The work function, density of states near the Fermi level and net spin moment per atom of 7 films with (001) faces were calculated with r2SCAN in the unnamed code, and the results are collected in the following table. Before these calculations, the structures were relaxed with PBE, a different method.

\begin{tabular}{lrrrrr}
\hline
crystal & crystal structure & film & work function (eV) & DOS within 0.2 eV of the Fermi level (states/eV per atom) & net moment per atom (μB) \\
\hline
VO2(001) & rutile & 5.7 Å & 5.2 & 0.387 & 0.333 \\
Mn2SiGe(001) & P2\_1 & 4.6 Å & 4.3 & 0.524 & 1.467 \\
Mn2AlSb(001) & P2\_1 & 14.8 Å & 4.2 & 0.561 & 1.528 \\
Fe(001) & bcc & 7.1 Å & 3.7 & 0.683 & 2.855 \\
Mn2Fe5Ni7(001) & – & 9 Å, Mn at the surface & 3.9 & 0.816 & 1.995 \\
Fe2Ni(001) & I4/mmm & 5.5 Å & 4.7 & 0.869 & 2.201 \\
Ni3Pt(001) & C2/m & 8.5 Å & 4.9 & 0.959 & 0.745 \\
\hline
\end{tabular}

Of all the crystals in the table, VO2(001) has the largest work function, 5.2 eV, and Fe(001) the smallest, 3.7 eV. There is a general tendency for the net spin moment per atom to be smaller in crystals whose work function is larger, even if not every pair follows it.

Fe2Ni(001) and Mn2AlSb(001) go against this tendency. Fe2Ni(001) has the larger work function (4.7 eV against 4.2 eV), yet its net spin moment per atom is larger: 2.201 μB against 1.528 μB. For the 3 crystals that contain iron, the work function averages 4.1 eV, whereas the remaining crystals have a mean of 4.7 eV.